### Table: mean nearest-neighbour distance, work function, band gap and surface energy for films with (110) faces

The table below lists the mean nearest-neighbour distance, work function, band gap and surface energy of 6 films with (110) faces, which I calculated with RPBE in SIESTA 5.4.2.

```json
[
  {"crystal": "CrAu4(110)", "crystal structure": "I4/m", "film": "4.6 Å", "mean nearest-neighbour distance (Å)": 2.7965, "work function (eV)": 4.7, "band gap (eV)": 0.00, "surface energy (J/m²)": 1.1},
  {"crystal": "KNaAu2(110)", "crystal structure": "P4/mmm", "film": "8.0 Å", "mean nearest-neighbour distance (Å)": 3.1837, "work function (eV)": 2.9, "band gap (eV)": 0.00, "surface energy (J/m²)": 0.3},
  {"crystal": "SrHg(110)", "crystal structure": "CsCl type", "film": "5.7 Å", "mean nearest-neighbour distance (Å)": 3.2964, "work function (eV)": 0.9, "band gap (eV)": 0.00, "surface energy (J/m²)": 0.7},
  {"crystal": "BSb(110)", "crystal structure": "zinc blende", "film": "5.5 Å", "mean nearest-neighbour distance (Å)": 2.2874, "work function (eV)": 4.9, "band gap (eV)": 0.00, "surface energy (J/m²)": 1.1},
  {"crystal": "AgAu(110)", "crystal structure": "P4/mmm", "film": "10.3 Å", "mean nearest-neighbour distance (Å)": 2.9369, "work function (eV)": 4.2, "band gap (eV)": 0.00, "surface energy (J/m²)": 0.9},
  {"crystal": "WMoSi4(110)", "crystal structure": "C2/m", "film": "8.9 Å", "mean nearest-neighbour distance (Å)": 2.5706, "work function (eV)": 4.8, "band gap (eV)": 0.00, "surface energy (J/m²)": 2.1}
]
```

If I rank the crystals first by work function and then by mean nearest-neighbour distance, the second list is the first one read backwards. Of the crystals in the table, SrHg(110) has the largest mean nearest-neighbour distance (3.2964 Å) and BSb(110) the smallest (2.2874 Å).